## Calculated lattice parameter b and lattice parameter a of crystals of space group I2_12_12_1

The table below lists the lattice parameter b and lattice parameter a of 15 crystals of space group I2_12_12_1, calculated with PET-MAD-S 1.6 in UPET.

| crystal | b (Å) | a (Å) |
|---|---|---|
| CdSiSbAs | 6.20 | 6.068 |
| HgSiSbAs | 6.18 | 6.063 |
| GaInSbP | 6.00 | 5.982 |
| LiGaAsCl | 5.96 | 5.866 |
| GaCuTeSe | 5.85 | 5.795 |
| ZnSiSbAs | 5.87 | 5.792 |
| GaAgSeS | 5.99 | 5.765 |
| Si3Ge4Sn | 5.70 | 5.689 |
| LaTiNO2 | 5.62 | 5.616 |
| AlAuSeS | 5.87 | 5.563 |
| AlCuSeS | 5.47 | 5.418 |
| SbNO | 5.75 | 5.357 |
| BeSnTeC | 5.24 | 5.099 |
| BeGeTeC | 4.98 | 4.947 |
| BePbTeC | 5.16 | 4.652 |

Lattice parameter a ranges from 4.652 Å for BePbTeC up to 6.068 Å for CdSiSbAs. Where lattice parameter b is larger, lattice parameter a is usually larger too.

One exception: GaAgSeS has the larger lattice parameter b (5.99 Å against 5.85 Å for GaCuTeSe), yet its lattice parameter a (5.765 Å) is smaller than that of GaCuTeSe (5.795 Å). Averaged over the 3 crystals that contain beryllium, the lattice parameter a is 4.899 Å, against 5.748 Å for the rest. Lattice parameter a is not monotonic along the series ZnSiSbAs 5.792 Å, CdSiSbAs 6.068 Å, HgSiSbAs 6.063 Å, although only a single element moves down its group.